We calculated the volume per atom, density and formation energy of 10 crystals that contain cadmium with LDA in CP2K 2026.2, and the table summarizes the results. The mean atomic mass in the table is not a result of the calculations. It follows directly from the formula.

```
crystal      structure  volume per atom (Å³)  mean atomic mass (u)  density (g/cm³)  formation energy (eV/atom)
Cd2IBr3          P-6m2                 34.91                  98.6            4.688                      −0.831
Mg2ZnCdTe4          Cm                 31.69                  92.1            4.826                      −0.590
MgCdPb2As4         I-4                 28.06                 106.4            6.294                      −0.070
Cd3Se2S           P3m1                 26.46                  87.9            5.515                      −0.570
ZnCd2HgSe4          Pm                 26.14                 100.8            6.405                      −0.465
GaCd2AgSe4       I-42m                 25.61                  89.8            5.822                      −0.465
MgAlGa3CdS8        R3m                 19.14                  45.0            3.900                      −0.929
Ga5Cd            P-6m2                 18.21                  76.8            7.006                       0.082
Sc2CdSnO6        P-6m2                 12.71                  41.7            5.448                      −2.454
ZnCdO2          P4/mmm                 11.68                  52.4            7.454                      −1.091
```

Crystals with a larger volume per atom mostly have a higher mean atomic mass as well, though this is a tendency and not a strict rule. Cd2IBr3 and MgCdPb2As4 go against this trend. Cd2IBr3 has the larger volume per atom of the two (34.91 Å³ against 28.06 Å³), yet its mean atomic mass (98.6 u) is lower than that of MgCdPb2As4 (106.4 u). The same kind of deviation appears when Mg2ZnCdTe4 is compared with ZnCd2HgSe4. The volume per atom is larger for Mg2ZnCdTe4 than for ZnCd2HgSe4, at 31.69 Å³ and 26.14 Å³ respectively, whereas the mean atomic mass is lower for Mg2ZnCdTe4 than for ZnCd2HgSe4, at 92.1 u against 100.8 u. Looking at the volume per atom column, the largest value is 34.91 Å³ for Cd2IBr3 and the smallest is 11.68 Å³ for ZnCdO2.